Results for crystals of space group F-43m: net spin moment per atom and mean nearest-neighbour distance

Below are 14 crystals of space group F-43m. Their net spin moment per atom and mean nearest-neighbour distance come from PBEsol calculations run in VASP.

| crystal | net moment per atom (μB) | mean nearest-neighbour distance (Å) |
|---|---|---|
| MnAl4HgSe8 | 0.36 | 2.5375 |
| Co2NiSn | 0.65 | 2.5355 |
| FeCu6GeS8 | 0.15 | 2.2172 |
| Nb4FeS8 | 0.32 | 2.3454 |
| KVAgF6 | 0.11 | 2.0353 |
| MnAlAgPt | 0.97 | 2.6780 |
| Fe2PtSn | 1.33 | 2.6644 |
| NaLiMn4S8 | 0.71 | 2.3356 |
| BaMnWSnO6 | 0.46 | 2.1334 |
| CsLaTaFeO6 | 0.49 | 2.1667 |
| EuCdCuPd | 1.71 | 2.9184 |
| CaMgCr4O8 | 0.86 | 1.9970 |
| EuZnCdPd | 1.73 | 2.9571 |
| MnAlFeNi | 1.00 | 2.4513 |

The mean nearest-neighbour distance ranges from 1.9970 Å for CaMgCr4O8 up to 2.9571 Å for EuZnCdPd. Sorting by mean nearest-neighbour distance roughly sorts by net spin moment per atom as well, in the same direction. One case against the tendency: Nb4FeS8 has a mean nearest-neighbour distance of 2.3454 Å and CaMgCr4O8 one of 1.9970 Å, but the net spin moment per atom of Nb4FeS8 (0.32 μB) is smaller than that of CaMgCr4O8 (0.86 μB). A further case is MnAl4HgSe8 compared with NaLiMn4S8. Although MnAl4HgSe8 has the larger mean nearest-neighbour distance of the two, at 2.5375 Å against 2.3356 Å, it shows the smaller net spin moment per atom, 0.36 μB against 0.71 μB. With a mean nearest-neighbour distance of 2.0353 Å for KVAgF6 and 1.9970 Å for CaMgCr4O8, the two are close in mean nearest-neighbour distance. Their net spin moments per atom, 0.11 μB and 0.86 μB, are not.